Films with (111) faces and their work function and density of states near the Fermi level

Listed here are 7 films with (111) faces together with their work function and density of states near the Fermi level. The calculations used PBE as implemented in CP2K. The crystal structures were relaxed beforehand with PBEsol.

```
crystal       crystal structure                    film  work function (eV)  DOS within 0.2 eV of the Fermi level (states/eV per atom)
Zr3Cd(111)                    –  8 Å, Cd at the surface                4.00                                                        1.5
Nb(111)                     bcc                   8.5 Å                3.89                                                        1.3
TaCo3(111)           Cu3Au type                  10.4 Å                4.90                                                        1.4
Rb2WCl6(111)              Fm-3m                  11.4 Å                3.96                                                        1.2
Al3Co(111)           Cu3Au type                   8.7 Å                4.49                                                        0.6
Ti3Au(111)           Cu3Au type                  11.6 Å                4.29                                                        1.6
MnNi3(111)           Cu3Au type                   4.0 Å                4.75                                                        1.0
```

No clear trend links density of states near the Fermi level to work function in this set. Density of states near the Fermi level ranges from 0.6 states/eV per atom for Al3Co(111) up to 1.6 states/eV per atom for Ti3Au(111).